Computed volume per atom and density of crystals of four elements

PET-MAD-S 1.6 calculations in UPET gave the volume per atom and density listed here for 10 crystals of four elements.

| crystal | volume per atom (Å³) | density (g/cm³) |
|---|---|---|
| B3SbAsN (P3m1) | 12.7 | 5.3 |
| Ge4Te2SeS (Pmm2) | 25.0 | 5.5 |
| Ta2NbSiC4 (P3m1) | 13.2 | 8.4 |
| PaBa2YO6 (Fm-3m) | 17.0 | 6.7 |
| Ca2NbSnO6 (I4/m) | 12.6 | 5.1 |
| La4LuSc3O12 (P-1) | 13.5 | 6.5 |
| Cd4TeSeS2 (Pm) | 28.5 | 5.2 |
| Zr2Hf2CN2 (I-4m2) | 13.9 | 9.9 |
| Li2Mg4GaAg (P4/mmm) | 18.0 | 3.3 |
| GaCuW2O8 (C2/c) | 10.7 | 8.1 |

The volume per atom and the density did not follow each other in any clear way here. Densities follow from mean atomic mass divided by volume per atom. For mass in u and volume in Å³, a factor of 1.6605 gives the value in g/cm³. It remains open from these calculations whether all the crystals can be made. Several are only hypothetical.